This table lists the work function and density of states near the Fermi level of 8 films with (0001) faces. All values were calculated with MS2 in GPAW. The crystal structures were relaxed beforehand with a different method, PBEsol.

```
crystal	crystal structure	film	work function (eV)	DOS within 0.2 eV of the Fermi level (states/eV per atom)
GePb(0001)	–	12 Å, Ge at the surface	4.78	0.5
Rh(0001)	–	9 Å, Rh at the surface	5.30	2.0
CdPb(0001)	–	12 Å, Cd at the surface	3.87	0.5
TaSi2(0001)	P6_222	10.9 Å	4.21	0.7
TaGe2(0001)	P6_222	11.2 Å	4.38	0.7
Pb(0001)	–	12 Å, Pb at the surface	3.86	0.5
Pd2Rh3(0001)	–	11 Å, Pd at the surface	5.17	1.9
RhIr(0001)	–	9 Å, Ir at the surface	5.65	1.5
```

RhIr(0001) has the largest work function in the table, at 5.65 eV. Pb(0001) has the smallest work function, at 3.86 eV. In most cases a larger work function goes with a higher density of states near the Fermi level. GePb(0001) and TaSi2(0001) break the pattern. GePb(0001) has the larger work function, at 4.78 eV against 4.21 eV. Its density of states near the Fermi level, 0.5 states/eV per atom, is lower than the 0.7 states/eV per atom of TaSi2(0001). The mean work function is 5.37 eV for the 3 crystals that contain rhodium. It is 4.22 eV for all the others.